# Computed values for films with (100) faces: mean nearest-neighbour distance, work function and density of states near the Fermi level

Below, the mean nearest-neighbour distance, work function and density of states near the Fermi level of 18 films with (100) faces are shown. These values were obtained from PBEsol calculations in the unnamed plane-wave code.

```
crystal          crystal structure                    film  mean nearest-neighbour distance (Å)  work function (eV)  DOS within 0.2 eV of the Fermi level (states/eV per atom)
PaSb2(100)                  P4/nmm                   6.4 Å                                 3.01               3.875                                                        1.5
Zr2N(100)                   rutile                   5.4 Å                                 2.18               3.460                                                        1.3
LaFeSi(100)                 P4/nmm                  10.1 Å                                 2.44               3.232                                                        1.3
Ta3VW(100)                       –   7 Å, V at the surface                                 2.64               4.104                                                        1.2
KNi2Se2(100)                I4/mmm                   5.8 Å                                 2.47               3.771                                                        1.2
HfNi2Si2(100)               I4/mmm                   7.4 Å                                 2.33               4.745                                                        0.8
VGa2ReSi2(100)                   –  8 Å, Ga at the surface                                 2.55               3.655                                                        0.8
ZrCoBC(100)                 P4/nmm                   5.0 Å                                 1.81               4.371                                                        0.7
TiNbO4(100)                   Cmmm                  16.6 Å                                 1.93               4.746                                                        0.5
NiCu5(100)                    C2/m                  18.4 Å                                 2.48               4.966                                                        0.5
ZrTiSi2Ge2(100)                 C2                   8.7 Å                                 2.57               4.073                                                        0.5
V2SeO3(100)                      –  9 Å, Se at the surface                                 1.93               5.094                                                        0.4
Ga3Ir(100)                P4_2/mnm                   9.7 Å                                 2.44               4.756                                                        0.4
Ti2BC(100)                       –  9 Å, Ti at the surface                                 2.00               3.201                                                        0.4
Sr2FeCuSO3(100)             P4/nmm                   5.8 Å                                 2.12               3.321                                                        0.3
AlCu(100)                     C2/m                  13.7 Å                                 2.45               4.043                                                        0.3
Ca2CuO3(100)                  Immm                   9.7 Å                                 2.00               3.038                                                        0.2
Sr2FeClO3(100)              P4/nmm                   7.7 Å                                 2.21               3.597                                                        0.2
```

At the top of the range in work function stands V2SeO3(100), with 5.094 eV. At the bottom stands Ca2CuO3(100), with 3.038 eV. For these crystals, the work function cannot be told from the density of states near the Fermi level. No clear relation is found. A mean work function of 3.383 eV is obtained for the 3 crystals that contain iron. The remaining crystals give 4.127 eV.